### Crystals that contain nickel: density, minimum optical phonon frequency and mean nearest-neighbour distance

The table below lists the density, minimum optical phonon frequency and mean nearest-neighbour distance of 12 crystals that contain nickel. I calculate all values with PBEsol in VASP.

\begin{tabular}{lrrr}
\hline
crystal & density (g/cm³) & min. optical phonon at Γ (cm⁻¹) & mean nearest-neighbour distance (Å) \\
\hline
Li2NiH4 (I4/mmm) & 2.28 & 250 & 1.682 \\
NiSi (P4/mmm) & 6.55 & 193 & 2.452 \\
MnFeNi6 (P4/mmm) & 8.96 & 163 & 2.461 \\
Ti3Ni2 (P-3m1) & 5.86 & 149 & 2.495 \\
Na2NiO2 (Immm) & 3.73 & 143 & 2.051 \\
ZnNiSn2 (P-3m1) & 8.03 & 120 & 2.554 \\
ZrNi (Cmcm) & 7.70 & 120 & 2.618 \\
NiAs2 (Pnnm) & 7.22 & 117 & 2.329 \\
NiSbS (P2\_13) & 7.03 & 91 & 2.398 \\
In2Ni (I4/mcm) & 8.82 & 89 & 2.703 \\
ZnNiTe2 (P-3m1) & 7.84 & 87 & 2.657 \\
MgNiF4 (Cmmm) & 4.03 & 72 & 1.989 \\
\hline
\end{tabular}

- The mean nearest-neighbour distance is largest for In2Ni, at 2.703 Å, and smallest for Li2NiH4, at 1.682 Å.
- I see a tendency for the density to be higher in crystals whose mean nearest-neighbour distance is larger.
- Ti3Ni2 and NiAs2 go against this: Ti3Ni2 has the larger mean nearest-neighbour distance (2.495 Å against 2.329 Å), yet its density is lower, 5.86 g/cm³ against 7.22 g/cm³.
- MnFeNi6 has a density of 8.96 g/cm³ and Ti3Ni2 one of 5.86 g/cm³, although their mean nearest-neighbour distance is almost the same (2.461 Å and 2.495 Å).